The following table holds 10 point defects in crystals that contain tin together with their distance to the site's neighbours and change in volume per atom, all calculated by me with LDA in GPAW.

| crystal | crystal structure | defect | mean distance to neighbours (Å) | change in volume (%) |
|---|---|---|---|---|
| Mg2SiSnN4 | I-4 | Ge-doped, cell of 32 atoms | 1.8619 | 1.3 |
| Si5Sn | P3m1 | Ga-doped, cell of 24 atoms | 2.4375 | 0.3 |
| TiCo2Sn | Heusler | 25% Mo | 2.5674 | 0.6 |
| Si3Sn2Pb3 | P3m1 | 16.7% P | 2.5905 | 0.6 |
| Si5Ge4Sn3 | P3m1 | Sb-doped, cell of 36 atoms | 2.6210 | 1.3 |
| SiGe4Sn3 | P-43m | Sb-doped, cell of 32 atoms | 2.6487 | 0.7 |
| AuSn | NiAs type | 25% Cu | 2.6749 | -5.2 |
| Sn | P6_3/mmc | 25% As | 2.6915 | -6.8 |
| Sn4Te3Se | C2/m | 25% Al | 2.8353 | -6.2 |
| ZrSnTe4 | P-3m1 | 25% Bi | 3.0469 | -1.4 |

Among these crystals, the distance to the site's neighbours of ZrSnTe4 with 25% Bi is largest, at 3.0469 Å, while that of Ge-doped Mg2SiSnN4 is smallest, at 1.8619 Å. Crystals with a larger distance to the site's neighbours mostly have a smaller change in volume per atom.

One counterexample is Sb-doped Si5Ge4Sn3 compared with Ga-doped Si5Sn. Its distance to the site's neighbours is larger (2.6210 Å versus 2.4375 Å), while its change in volume per atom is larger (1.3 % versus 0.3 %). The same happens for ZrSnTe4 with 25% Bi and Sn with 25% As. Of the two, ZrSnTe4 with 25% Bi has the larger distance to the site's neighbours (3.0469 Å, compared with 2.6915 Å for Sn with 25% As), and still its change in volume per atom, -1.4 %, is larger than the -6.8 % I get for Sn with 25% As. Split into two groups, the table gives a mean distance to the site's neighbours of 2.4319 Å for the 5 crystals that contain silicon and 2.7632 Å for all others.